For this entry we calculated the work function, surface energy and density of states near the Fermi level of 6 films with (010) faces, using PBEsol as implemented in GPAW.

| crystal | crystal structure | film | work function (eV) | surface energy (J/m²) | DOS within 0.2 eV of the Fermi level (states/eV per atom) |
|---|---|---|---|---|---|
| PdPtSi(010) | C2/m | 3.9 Å | 5.19 | 1.610 | 0.478 |
| Pt2Mo(010) | Immm | 9.8 Å | 4.99 | 3.129 | 0.874 |
| TiTa(010) | Cmmm | 13.7 Å | 4.65 | 2.280 | 1.730 |
| TiPtSi2(010) | P2_1/m | 3.7 Å | 4.55 | 1.846 | 0.604 |
| Zr2GaBi(010) | Amm2 | 5.9 Å | 3.87 | 1.670 | 1.106 |
| ZrHfNbN3(010) | Imm2 | 6.7 Å | 2.44 | 1.650 | 0.351 |

Where the density of states near the Fermi level is higher, the surface energy is usually higher too. An exception to watch for is PdPtSi(010). Its density of states near the Fermi level of 0.478 states/eV per atom is above the 0.351 states/eV per atom of ZrHfNbN3(010), and still its surface energy (1.610 J/m²) is lower than that of ZrHfNbN3(010) (1.650 J/m²).